### Point defects in crystals that contain gallium: maximum shift of a host atom and outward shift of the neighbours

The table below lists the maximum shift of a host atom and outward shift of the neighbours of 6 point defects in crystals that contain gallium, all calculated with PBEsol in the unnamed code.

| crystal | crystal structure | defect | max. shift of a host atom (Å) | mean outward shift of neighbours (Å) |
|---|---|---|---|---|
| Al2GaN3 | Cmc2_1 | N vacancy (site 2 of 3), cell of 47 atoms | 0.129 | -0.054 |
| Al2Ga2In3Sb7 | R3m | Ga-on-Sb antisite (site 4 of 7), cell of 42 atoms | 0.324 | -0.195 |
| Ga2CdSe4 | I-4 | Cd vacancy, +3% biaxial strain in the (001) plane, cell of 34 atoms | 0.306 | -0.255 |
| AlGaInP3 | C2 | Ga vacancy (site 1 of 2), cell of 35 atoms | 0.660 | -0.267 |
| Ga3SbAs2 | P3m1 | As vacancy (site 1 of 4), cell of 47 atoms | 0.734 | -0.358 |
| GaIn4Sb3As2 | Cm | In vacancy (site 4 of 4), cell of 29 atoms | 0.655 | -0.521 |

The maximum shift of a host atom is largest for the As vacancy in Ga3SbAs2 (0.734 Å) and smallest for the N vacancy in Al2GaN3 (0.129 Å). There is a tendency for a larger outward shift of the neighbours to go with a smaller maximum shift of a host atom. It is a tendency, not a strict rule. An example that does not fit is the Ga-on-Sb antisite in Al2Ga2In3Sb7, whose outward shift of the neighbours of -0.195 Å is larger than the -0.255 Å of the Cd vacancy in Ga2CdSe4, while its maximum shift of a host atom, at 0.324 Å, is larger than the 0.306 Å of the Cd vacancy in Ga2CdSe4. Among the 3 crystals that contain antimony, the maximum shift of a host atom averages 0.571 Å, while the other crystals average 0.365 Å.